The table below gives the density and mean nearest-neighbour distance of 17 crystals of space group Pm-3m, calculated with SCAN in GPAW. Mean atomic masses are taken from the formulae and do not come from the calculations.

<table>
<tr><th>crystal</th><th>density (g/cm³)</th><th>mean atomic mass (u)</th><th>mean nearest-neighbour distance (Å)</th></tr>
<tr><td>In</td><td>6.984</td><td>114.8</td><td>3.01</td></tr>
<tr><td>Mg3ZnO4</td><td>4.469</td><td>25.3</td><td>2.11</td></tr>
<tr><td>Ca3ZnO4</td><td>4.034</td><td>31.2</td><td>2.34</td></tr>
<tr><td>Sc3TlC</td><td>6.316</td><td>70.3</td><td>2.45</td></tr>
<tr><td>Sb</td><td>6.977</td><td>121.8</td><td>3.07</td></tr>
<tr><td>YAg3B</td><td>8.034</td><td>84.7</td><td>2.40</td></tr>
<tr><td>Ge</td><td>6.310</td><td>72.6</td><td>2.67</td></tr>
<tr><td>K3SF</td><td>2.251</td><td>33.7</td><td>2.70</td></tr>
<tr><td>As</td><td>6.365</td><td>74.9</td><td>2.69</td></tr>
<tr><td>Sn</td><td>6.948</td><td>118.7</td><td>3.05</td></tr>
<tr><td>YP6</td><td>2.542</td><td>39.2</td><td>2.33</td></tr>
<tr><td>Rb3AuO</td><td>4.696</td><td>93.9</td><td>2.98</td></tr>
<tr><td>YPt3B</td><td>14.558</td><td>137.0</td><td>2.31</td></tr>
<tr><td>Bi</td><td>10.319</td><td>209.0</td><td>3.23</td></tr>
<tr><td>MgZn3O4</td><td>6.160</td><td>35.6</td><td>2.12</td></tr>
<tr><td>GaAl3N4</td><td>4.992</td><td>25.8</td><td>2.05</td></tr>
<tr><td>Y3TlC</td><td>6.864</td><td>96.6</td><td>2.65</td></tr>
</table>

The mean atomic masses and mean nearest-neighbour distances broadly rise together: crystals with a higher mean atomic mass mostly show a larger mean nearest-neighbour distance. Compare YPt3B with K3SF: the mean atomic mass is 137.0 u for YPt3B and 33.7 u for K3SF, so higher for YPt3B, whereas the mean nearest-neighbour distance of YPt3B, 2.31 Å, is smaller than that of K3SF, 2.70 Å. The values of mean nearest-neighbour distance span the interval between GaAl3N4, with 2.05 Å, and Bi, with 3.23 Å.